**Results for point defects in crystals that contain indium, substitution energy and distance to the site's neighbours**

This table covers 11 point defects in crystals that contain indium. For each, the substitution energy and distance to the site's neighbours were computed with r2SCAN+rVV10. The unnamed code was used.

| crystal | crystal structure | defect | substitution energy (eV) | mean distance to neighbours (Å) |
|---|---|---|---|---|
| InGaZnO4 | R3m | Au-doped, cell of 28 atoms | 5.209 | 2.2151 |
| Sc3Ga2InN6 | Cm | C-doped, cell of 24 atoms | 4.120 | 2.2353 |
| ScAl2In3N6 | P31m | Hg-doped, cell of 36 atoms | 3.759 | 2.2415 |
| InAs | zinc blende | Se-doped, cell of 32 atoms | 3.219 | 2.6798 |
| GaInO3 | P6_3/mmc | Co-doped, cell of 40 atoms | 3.072 | 1.9411 |
| ScInO3 | R3c | Pb-doped, cell of 40 atoms | 2.671 | 2.3386 |
| InAgO2 | R-3m | Pb-doped, cell of 28 atoms | 2.504 | 2.2619 |
| Ga2In2Se3S | P3m1 | Ge-doped, cell of 32 atoms | 1.725 | 2.5932 |
| InCuSe2 | I-42d | Co-doped, cell of 40 atoms | 1.125 | 2.3994 |
| GaInSbAs | Pmm2 | Pb-doped, cell of 32 atoms | 1.101 | 2.8592 |
| InAg6Sn | Pmm2 | Ge-doped, cell of 32 atoms | 0.417 | 2.9893 |

The distance to the site's neighbours ranges from 1.9411 Å for Co-doped GaInO3 to 2.9893 Å for Ge-doped InAg6Sn. When the crystals are compared, a larger distance to the site's neighbours is usually matched by a lower substitution energy.

Against this tendency, the substitution energy of Se-doped InAs (3.219 eV) is higher than that of Pb-doped InAgO2 (2.504 eV), although Se-doped InAs has a larger distance to the site's neighbours (2.6798 Å against 2.2619 Å). A mean distance to the site's neighbours of 2.1892 Å is obtained for the 4 crystals that contain oxygen. The remaining crystals give 2.5711 Å. Neutral defects are considered. The energies are for atoms exchanged with the pure elements.